Crystals of space group Pmm2: net spin moments per atom

With r2SCAN in the unnamed code, the net spin moments per atom were calculated for 17 crystals of space group Pmm2. The table collects the results. Before these calculations, the crystal structures had been relaxed with PBEsol. The column for mean atomic mass comes straight from the formula of each crystal, not from the calculations.

| crystal | mean atomic mass (u) | net moment per atom (μB) |
|---|---|---|
| Ti2Al3Co | 39.27 | 0.21 |
| Hf2TiVO8 | 48.65 | 0.08 |
| VSn2SbO6 | 50.61 | 0.08 |
| Fe2Co3Ni | 57.86 | 1.92 |
| MnFeCo2Ni4 | 57.93 | 1.55 |
| Hf2TiTaO8 | 59.48 | 0.08 |
| CaMnAsBr | 62.46 | 1.25 |
| MnFe2Ni8Pt | 69.27 | 1.33 |
| MnFe2Co8Pt | 69.43 | 1.94 |
| MnFe2Ni6Pd3 | 69.84 | 1.29 |
| MnNi6Pt | 75.27 | 1.06 |
| CoNi6Pt | 75.77 | 0.84 |
| Fe2Co3Pt | 80.59 | 1.91 |
| Co6PdIr | 81.53 | 1.48 |
| CaMnBiBr | 95.97 | 1.25 |
| In2Co3Pd3Bi2 | 114.37 | 0.31 |
| In2Co3Ag3Bi2 | 114.80 | 0.28 |

The 3 crystals that contain oxygen have a mean net spin moment per atom of 0.08 μB. For the others, the mean is 1.19 μB. As far as this table goes, net spin moment per atom does not follow mean atomic mass in any clear way.